None of the numbers in this table were measured. They are the volume per atom, effective hole mass and density of 11 crystals that contain sulfur, computed with rev-vdW-DF2 in CP2K 2026.2.

| crystal | volume per atom (Å³) | hole mass (mₑ) | density (g/cm³) |
|---|---|---|---|
| Pd3P2S8 (P-3m1) | 22.740 | 1.250 | 3.582 |
| WSeS (P3m1) | 19.470 | 0.946 | 8.383 |
| LiBS2 (P3m1) | 15.080 | 0.867 | 2.254 |
| NbReSe2S2 (Cm) | 19.740 | 0.840 | 7.026 |
| CdPbS2 (P-4m2) | 31.111 | 0.811 | 5.120 |
| SnSeS (C2/m) | 25.125 | 0.708 | 5.061 |
| Pt2SnS6 (P-31m) | 20.914 | 0.683 | 6.186 |
| Ge4TeSe2S (Pm) | 25.140 | 0.675 | 5.021 |
| LiGaSeS (I2_12_12_1) | 21.932 | 0.516 | 3.553 |
| As2SeS2 (Cm) | 22.321 | 0.304 | 4.358 |
| ZnCd4HgS6 (Pm) | 24.990 | 0.226 | 5.028 |

Among these crystals, no consistent link between the effective hole mass and the density stands out. The highest density belongs to WSeS (8.383 g/cm³), while LiBS2 has the lowest (2.254 g/cm³).